### Point defects in crystals that contain gallium: change in volume per atom and distance to the site's neighbours

The change in volume per atom and distance to the site's neighbours given here for 13 point defects in crystals that contain gallium are computed values. They come from r2SCAN+rVV10 calculations carried out with the unnamed code.

```
crystal     crystal structure                      defect  change in volume (%)  mean distance to neighbours (Å)
AlGa5P3N3                P3m1   O-doped, cell of 36 atoms                  2.15                             2.21
GaIn2N3                  P3m1                      25% Mg                 -2.66                             2.09
AlGaIn2O6                  R3  Sn-doped, cell of 40 atoms                  3.47                             2.07
Al4Ga2P3N3               P3m1  Te-doped, cell of 48 atoms                  1.90                             2.55
Al2Ga2As3P                R3m  Ge-doped, cell of 32 atoms                  0.61                             2.45
Ga6P5N                     Cm  Zn-doped, cell of 36 atoms                 -0.26                             2.14
GaInBiAs                  R3m  Pb-doped, cell of 28 atoms                  1.64                             2.86
MnGa2Se4                  I-4  Al-doped, cell of 35 atoms                 -0.58                             2.42
Al2GaB2N5                 R3m                      25% Si                 10.81                             1.75
GaN               zinc blende  Mn-doped, cell of 32 atoms                  0.36                             1.98
AlGa5N6                  P3m1  Ge-doped, cell of 48 atoms                  0.77                             1.91
AlGa8Ni6                  R-3  Zn-doped, cell of 30 atoms                 -0.09                             2.43
GaCuSe2                 I-42d  Fe-doped, cell of 32 atoms                 -0.23                             2.40
```

The distance to the site's neighbours of Pb-doped GaInBiAs is the largest in this set, at 2.86 Å. At the other end, Al2GaB2N5 with 25% Si has a distance to the site's neighbours of 1.75 Å. No clear trend links the change in volume per atom to the distance to the site's neighbours here.